Calculations with rev-vdW-DF2 in CP2K 2026.2 provided the mean nearest-neighbour distance and density of states near the Fermi level of the 11 sheets that contain sulfur in the table.

\begin{tabular}{lrrr}
\hline
crystal & form & mean nearest-neighbour distance (Å) & DOS within 0.2 eV of the Fermi level (states/eV per atom) \\
\hline
ReMoSe2S2 & single layer & 2.442 & 0.49 \\
NbSn2Se5S & single layer & 2.625 & 0.22 \\
TaSeS & turned 180°, Se over S & 2.517 & 0.80 \\
NiSBr & single layer & 2.311 & 0.66 \\
W2Te3S & single layer & 2.580 & 0.25 \\
NbS2 & 4 layers & 2.480 & 0.86 \\
ReW2MoS8 & 2 layers & 2.409 & 0.50 \\
TaS2 & parallel, S over a deeper S & 2.469 & 0.51 \\
Ta2PdS6 & single layer & 2.412 & 0.14 \\
HfTeS & single layer & 2.663 & 0.16 \\
TiSeS & parallel, S over Se & 2.466 & 0.23 \\
\hline
\end{tabular}

No clear relation between the mean nearest-neighbour distance and the density of states near the Fermi level is apparent in this table.